**Results for crystals of space group Pm that contain sulfur: lattice parameter b, bulk modulus and lattice parameter a**

Calculations with PET-OMAD-S+D3(BJ) in UPET yield the lattice parameter b, bulk modulus and lattice parameter a of 13 crystals of space group Pm that contain sulfur, which the table collects.

| crystal | b (Å) | bulk modulus (GPa) | a (Å) |
|---|---|---|---|
| WMoSe2S2 | 3.175 | 76.13 | 5.494 |
| Mo4TeSe4S3 | 3.208 | 74.54 | 5.549 |
| Mo4Te3Se2S3 | 3.258 | 69.95 | 5.602 |
| Mo4Te5S3 | 3.306 | 67.30 | 5.704 |
| Mg3Zn4CdS8 | 3.860 | 69.51 | 6.725 |
| MgZn2CdS4 | 3.872 | 69.87 | 6.694 |
| Mg3Zn2Cd3S8 | 3.945 | 65.86 | 6.870 |
| Mg3ZnCd4S8 | 3.994 | 64.00 | 6.938 |
| Mg3Cd5S8 | 4.046 | 62.85 | 7.003 |
| Bi4Sb4Te6SeS5 | 4.086 | 47.85 | 7.080 |
| Bi4Sb4Te6Se3S3 | 4.105 | 48.05 | 7.113 |
| Bi4Sb4Te6Se5S | 4.126 | 47.31 | 7.149 |
| ZnCd3TeSe2S | 4.206 | 57.32 | 6.887 |

Crystals with a larger lattice parameter b tend to have a lower bulk modulus, though not without exception. MgZn2CdS4 and Mo4Te5S3 depart from this pattern. The lattice parameter b is larger for MgZn2CdS4 (3.872 Å) than for Mo4Te5S3 (3.306 Å), yet the bulk modulus of MgZn2CdS4, at 69.87 GPa, is higher than the 67.30 GPa found for Mo4Te5S3. A nearly equal lattice parameter b, 4.046 Å for Mg3Cd5S8 and 4.086 Å for Bi4Sb4Te6SeS5, does not mean a similar bulk modulus. The values are 62.85 GPa and 47.85 GPa. With 4.206 Å, ZnCd3TeSe2S has the largest lattice parameter b of all, while the lattice parameter b of WMoSe2S2, 3.175 Å, is the smallest in the table. Averaged over the 4 crystals that contain molybdenum, the lattice parameter b is 3.237 Å. Over the remaining crystals it is 4.027 Å. These calculations leave open whether all the crystals can be made, and a number of them exist only on paper.